A table of Poisson's ratio, lattice parameter c and shear modulus for crystals of space group P-42_1m

Collected here are 8 crystals of space group P-42_1m together with their Poisson's ratio, lattice parameter c and shear modulus, as calculated in SevenNet with SevenNet-l3i5. Only the mean atomic mass is not a calculated result. It is obtained from the formula.

| crystal | mean atomic mass (u) | Poisson's ratio | c (Å) | shear modulus (GPa) |
|---|---|---|---|---|
| MgZnF4 | 28 | 0.3092 | 6.2794 | 41.0 |
| SnSiO4 | 35 | 0.2568 | 5.9912 | 121.8 |
| ZrGeO4 | 38 | 0.2887 | 6.2537 | 95.4 |
| Sr2CdSi2O7 | 38 | 0.3259 | 5.2711 | 28.4 |
| GeSnO4 | 43 | 0.2690 | 6.1735 | 100.5 |
| HfVO4 | 49 | 0.3236 | 6.2339 | 83.3 |
| HfSnO4 | 60 | 0.3039 | 6.5010 | 87.1 |
| ZrHfN | 95 | 0.3511 | 6.5635 | 56.5 |

The highest Poisson's ratio belongs to ZrHfN (0.3511) and the lowest to SnSiO4 (0.2568). On the whole, the Poisson's ratio is lower where the shear modulus is higher, although the rule is not strict. Not every pair fits, however. Compared with MgZnF4, HfVO4 has the higher shear modulus, 83.3 GPa against 41.0 GPa, and still its Poisson's ratio of 0.3236 is higher than the 0.3092 of MgZnF4.